We calculated the product of resistivity and mean free path, Drude plasma energy and volume per atom of 12 crystals that contain titanium with r2SCAN as implemented in the unnamed plane-wave code, and the values are collected in the table.

| crystal | structure | resistivity × mean free path (×10⁻¹⁶ Ω m²) | Drude plasma energy (eV) | volume per atom (Å³) |
|---|---|---|---|---|
| TiNbCu2 | P-6m2 | 9.7 | 4.48 | 14.678 |
| Ti2SiN | R3m | 14.2 | 4.81 | 12.238 |
| TiTaAl2 | Pmmm | 10.5 | 5.20 | 16.262 |
| TiAl2Co | P4/mmm | 10.2 | 4.56 | 13.605 |
| TiTaNbC3 | Imm2 | 9.1 | 6.42 | 10.852 |
| Ti3Ga | Cu3Au type | 12.2 | 3.47 | 16.080 |
| TiTaNb2C2 | P3m1 | 13.6 | 3.39 | 13.772 |
| ZrTiN2 | P-6m2 | 14.6 | 4.37 | 10.786 |
| Ti2MoCN2 | I4mm | 7.9 | 6.25 | 9.887 |
| TiCd | P4/nmm | 15.8 | 4.27 | 18.741 |
| TiAlWMo | F-43m | 11.3 | 3.68 | 15.537 |
| YTiSn | P4/nmm | 22.9 | 2.39 | 24.106 |

A tendency was seen for the Drude plasma energy to be lower in crystals with a larger product of resistivity and mean free path. Compared with TiAlWMo, Ti2SiN had a larger product of resistivity and mean free path (14.2 ×10⁻¹⁶ Ω m² against 11.3 ×10⁻¹⁶ Ω m²) but a higher Drude plasma energy (4.81 eV against 3.68 eV), contrary to the trend. The Drude plasma energy was highest for TiTaNbC3 (6.42 eV) and lowest for YTiSn (2.39 eV). The 3 crystals that contain carbon had a mean Drude plasma energy of 5.35 eV, compared with 4.14 eV for the remainder.